Calculated distance to the site's neighbours and change in volume per atom of point defects in crystals that contain cobalt

Calculations with PET-OMat-S in UPET were made for 9 point defects in crystals that contain cobalt, and the distance to the site's neighbours and change in volume per atom obtained from them are listed below.

| crystal | crystal structure | defect | mean distance to neighbours (Å) | change in volume (%) |
|---|---|---|---|---|
| Li2MnCoAs2 | P-4m2 | Cd-doped, cell of 24 atoms | 2.85 | 2.280 |
| NbCo4Mo | F-43m | Sc-doped, cell of 24 atoms | 2.83 | 0.709 |
| CoTe | NiAs type | 6.25% Fe | 2.62 | −0.125 |
| FeCo | CsCl type | 6.25% Pd | 2.55 | 1.594 |
| CoSi | P2_13 | 25% Fe | 2.54 | 0.226 |
| Mn2CoNi9 | P4/mmm | Mo-doped, cell of 48 atoms | 2.52 | 0.467 |
| GaCo | CsCl type | Al-doped, cell of 32 atoms | 2.49 | −0.228 |
| MnCoP | Pnma | 25% B | 2.26 | −4.495 |
| MgCr4CoO8 | F-43m | 6.25% N | 1.99 | −0.514 |

In most cases, a crystal with a larger distance to the site's neighbours than another also had a larger change in volume per atom. This did not hold for CoTe with 6.25% Fe and Mo-doped Mn2CoNi9. The distance to the site's neighbours of CoTe with 6.25% Fe was larger (2.62 Å against 2.52 Å), while its change in volume per atom was smaller (−0.125 % against 0.467 %). The largest change in volume per atom in the table was that of Cd-doped Li2MnCoAs2, 2.280 %, and the smallest was that of MnCoP with 25% B, −4.495 %.